# Calculated lattice parameter b, formation energy and volume per atom of crystals of space group Cmm2 that contain copper

Here we collect calculated lattice parameter b, formation energy and volume per atom for 8 crystals of space group Cmm2 that contain copper. The calculations used PBEsol and were run in VASP.

```
crystal    b (Å)  formation energy (eV/atom)  volume per atom (Å³)
CdCuB4H16  8.043                        0.07                   8.0
Cu5Ir3     7.515                        0.10                  12.6
Al5Co3Cu4  8.242                       −0.02                  12.8
Al5Ni3Cu4  8.513                       −0.09                  12.9
Al5Cu4Rh3  8.198                       −0.23                  13.5
Al5Cu4Ir3  8.095                       −0.16                  13.6
Al5Cu4Pt3  8.937                       −0.27                  14.0
KEuCu5Pd5  9.054                       −0.16                  16.5
```

Looking at the lattice parameter b column, the largest value is 9.054 Å for KEuCu5Pd5 and the smallest is 7.515 Å for Cu5Ir3. The lattice parameter b and the volume per atom tend to go together in this table: a larger lattice parameter b usually comes with a larger volume per atom. Al5Co3Cu4 and Al5Cu4Ir3 go against this trend. Al5Co3Cu4 has the larger lattice parameter b of the two (8.242 Å against 8.095 Å), yet its volume per atom (12.8 Å³) is smaller than that of Al5Cu4Ir3 (13.6 Å³). With lattice parameters b of 8.043 Å and 8.095 Å, CdCuB4H16 and Al5Cu4Ir3 are hardly different in this respect. Their volumes per atom, 8.0 Å³ and 13.6 Å³, are clearly apart.